This record gives calculated lattice parameter a and density of states near the Fermi level for 6 crystals of space group P6_3mc. The calculations were run in the unnamed plane-wave code with r2SCAN+rVV10. Unlike the other columns, the mean atomic mass came directly from the composition.

```
crystal  a (Å)  DOS within 0.2 eV of the Fermi level (states/eV per atom)  mean atomic mass (u)
TaNiGe   4.079                                                      0.435                 104.1
NbNiGe   4.081                                                      0.539                  74.7
WPI      3.377                                                      0.244                 113.9
ZrNiGe   4.079                                                      0.247                  74.2
NiSe2    3.521                                                      0.413                  72.2
HfNiGe   4.058                                                      0.228                 103.3
```

- The upper end of the density of states near the Fermi level range was 0.539 states/eV per atom, for NbNiGe. The lower end was 0.228 states/eV per atom, for HfNiGe.
- A higher density of states near the Fermi level mostly went together with a larger lattice parameter a.
- WPI and HfNiGe went against this trend. WPI had the higher density of states near the Fermi level of the two (0.244 states/eV per atom against 0.228 states/eV per atom), yet its lattice parameter a was smaller: 3.377 Å against 4.058 Å.